# Table of band gap and effective electron mass for crystals that contain gallium

We consider 11 crystals that contain gallium. Their band gap and effective electron mass were calculated with VASP at the SCAN level and are listed below. The calculations use structures that had previously been relaxed with PBEsol.

| crystal | band gap (eV) | electron mass (mₑ) |
|---|---|---|
| AlGaSbP (Pmm2) | 0.46 | 0.159 |
| Al3GaSb2As2 (Cmm2) | 0.62 | 0.130 |
| AlGaIn2S6 (P-6m2) | 0.80 | 0.150 |
| Y4GaN5 (R3m) | 1.23 | 0.234 |
| AlGa3In2N6 (Cm) | 1.26 | 0.153 |
| ScAlGaInS6 (R3) | 2.07 | 0.551 |
| YGa2InO6 (P-3m1) | 2.43 | 0.315 |
| Ga2CdS4 (I-4) | 2.72 | 0.234 |
| AlGa2InO6 (R3) | 3.31 | 0.265 |
| ScAlGaInO6 (R3) | 3.70 | 0.356 |
| ScAlGa2O6 (Cm) | 4.05 | 0.359 |

A tendency can be seen in the table: a larger effective electron mass mostly comes with a larger band gap. Not every pair follows this pattern. For ScAlGaInS6 the effective electron mass is 0.551 mₑ and for AlGa2InO6 it is 0.265 mₑ, so ScAlGaInS6 has the larger effective electron mass, yet the band gap of ScAlGaInS6, 2.07 eV, is smaller than the 3.31 eV of AlGa2InO6. For the 4 crystals that contain oxygen, the band gap averages 3.37 eV, against 1.31 eV for the other crystals.